Below are 10 single layers that contain chlorine. For each one the ionisation energy, band gap and electron affinity were calculated with PBEsol, using GPAW. The structures used here come from an earlier relaxation with PBE.

```
crystal,ionisation energy (eV),band gap (eV),electron affinity (eV)
LiAlCl4,7.62,4.52,3.1
ScCl3,8.20,3.86,4.3
LiInCl4,8.04,3.39,4.7
LiGaCl4,7.83,3.25,4.6
LiScCl4,7.88,3.06,4.8
CdSnCl4,6.86,2.95,3.9
CdSn2PbCl8,6.87,2.67,4.2
ZnGeCl6,7.75,2.50,5.3
CuAuCl2O4,6.53,0.94,5.6
FeCl3,7.17,0.40,6.8
```

The electron affinity ranges from 3.1 eV for LiAlCl4 to 6.8 eV for FeCl3. Crystals with a larger band gap mostly have a smaller electron affinity. The trend has exceptions. One is LiInCl4. Its band gap is 3.39 eV, above the 2.95 eV of CdSnCl4. But its electron affinity, 4.7 eV, is larger than the 3.9 eV of CdSnCl4.